**Computed Debye temperature, elastic constant C11 and c-axis phonon-limited resistivity at 300 K for a set of crystals that contain silicon**

The following table gathers calculated values of the Debye temperature, elastic constant C11 and c-axis phonon-limited resistivity at 300 K for 10 crystals that contain silicon. All of them come from PBEsol calculations carried out in the unnamed code.

```
crystal     structure  elastic Debye temperature (K)  C11 (GPa)  c-axis phonon-limited resistivity at 300 K (μΩ cm)
TaNi6Si4        P-6m2                          469.8        310                                                  25
Zr2TaSi2       P4/mbm                          480.8        337                                                  14
Ni2Pt2SiGe       P4mm                          309.7        279                                                  13
YNi2Si2        I4/mmm                          480.9        250                                                  12
Ti4AlSiN2       P-6m2                          731.9        314                                                  47
TaSiC2           R-3m                          664.1        599                                                  14
TiWSi2Ge2        P4mm                          539.2        274                                                  24
TaWSi2Ge2      P4/mmm                          510.8        324                                                  36
Nb4AlSiN2       P-6m2                          516.0        291                                                 244
BaAuSi2Ge        I4mm                          295.8        127                                                  74
```

The c-axis phonon-limited resistivity at 300 K does not follow the Debye temperature in any recognisable way across this set.

A word of caution is in order. Such calculations do not establish that all of these crystals can be made, and some exist only on paper.